We ran PBE calculations in VASP 6.6.1 for 11 crystals that contain zirconium, and the table gives their volume per atom and density. Mean atomic masses are listed for reference. They follow from the formula alone.

| crystal | structure | volume per atom (Å³) | mean atomic mass (u) | density (g/cm³) |
|---|---|---|---|---|
| ZrGeSn2O8 | I-4 | 11.297 | 44.1 | 6.483 |
| Zr2Ga | I4/mcm | 20.495 | 84.1 | 6.810 |
| ZrTi2TaSi8 | C222 | 14.942 | 49.4 | 5.488 |
| Sr3Zr2SnO9 | P4/mmm | 14.344 | 47.2 | 5.464 |
| BaZr3O6 | P4/mmm | 14.436 | 50.7 | 5.832 |
| Zr2VRu3Si3 | Amm2 | 15.271 | 69.0 | 7.501 |
| ZrHfSi2O8 | Cmmm | 10.449 | 37.8 | 6.011 |
| KZr2BiO6 | Pmm2 | 14.827 | 52.7 | 5.897 |
| ZrNbO4 | Pc | 11.503 | 41.4 | 5.970 |
| NaLaZr2O6 | Cmmm | 13.861 | 44.0 | 5.275 |
| ZrHf | P-6m2 | 22.915 | 134.9 | 9.773 |

There is a tendency for the mean atomic mass to be higher in crystals whose volume per atom is larger. Compare ZrTi2TaSi8 with BaZr3O6. With 14.942 Å³, ZrTi2TaSi8 has a larger volume per atom than BaZr3O6 (14.436 Å³), and still its mean atomic mass of 49.4 u is lower than that of BaZr3O6, which is 50.7 u. The volume per atom ranges from 10.449 Å³ for ZrHfSi2O8 up to 22.915 Å³ for ZrHf. For the 7 crystals that contain oxygen, the mean volume per atom is 12.960 Å³. For all other crystals it is 18.406 Å³.